## Silicon-doped crystals that contain phosphorus: change in volume per atom and distance to the site's neighbours

Calculations with PBE in CP2K 2026.2 gave the change in volume per atom and distance to the site's neighbours listed here. The table holds 6 silicon-doped crystals that contain phosphorus.

| crystal | crystal structure | defect | change in volume (%) | mean distance to neighbours (Å) |
|---|---|---|---|---|
| Y2PCl3 | P4/mmm | Si-doped, cell of 24 atoms | 1.287 | 2.92 |
| Lu4P2S3 | P-6m2 | Si-doped, cell of 27 atoms | 1.228 | 3.11 |
| In6AsP5 | Cm | Si-doped, cell of 24 atoms | 0.576 | 2.60 |
| GaP | zinc blende | Si-doped, cell of 32 atoms | 0.397 | 2.39 |
| AlIn2AsP2 | I-4m2 | Si-doped, cell of 30 atoms | -0.209 | 2.58 |
| Al2SbP | R3m | Si-doped, cell of 28 atoms | -2.240 | 2.43 |

As a rule, a larger change in volume per atom comes with a larger distance to the site's neighbours. The rule is not strict. Si-doped Y2PCl3 and Si-doped Lu4P2S3 are one exception. The change in volume per atom of Si-doped Y2PCl3 is larger (1.287 % against 1.228 %). But its distance to the site's neighbours is smaller (2.92 Å against 3.11 Å). The largest change in volume per atom in the table belongs to Si-doped Y2PCl3. The smallest belongs to Si-doped Al2SbP.